**Crystals of space group R3m that contain selenium: formation energy and mean nearest-neighbour distance**

All entries are calculated values: the formation energy and mean nearest-neighbour distance of 10 crystals of space group R3m that contain selenium, computed with SevenNet-l3i5+D3(BJ) using SevenNet.

| crystal | formation energy (eV/atom) | mean nearest-neighbour distance (Å) |
|---|---|---|
| InSbTeSe2 | −0.3257 | 2.820 |
| ZnHgSe2 | −0.3904 | 2.535 |
| InSe | −0.4870 | 2.659 |
| ZnCdTeSe | −0.4884 | 2.558 |
| GaInSe2 | −0.4955 | 2.562 |
| In2SeS | −0.5401 | 2.595 |
| ZnCdSe2 | −0.5900 | 2.506 |
| Zn4CdSe5 | −0.6326 | 2.470 |
| WSeS | −0.7670 | 2.454 |
| MgZnSe2 | −0.9290 | 2.479 |

A higher formation energy is, for most entries, accompanied by a larger mean nearest-neighbour distance. Compared with In2SeS, ZnHgSe2 combines a higher formation energy (−0.3904 eV/atom versus −0.5401 eV/atom) with a smaller mean nearest-neighbour distance (2.535 Å versus 2.595 Å), contrary to the tendency stated above. The highest formation energy in the table belongs to InSbTeSe2 (−0.3257 eV/atom), the lowest formation energy to MgZnSe2 (−0.9290 eV/atom).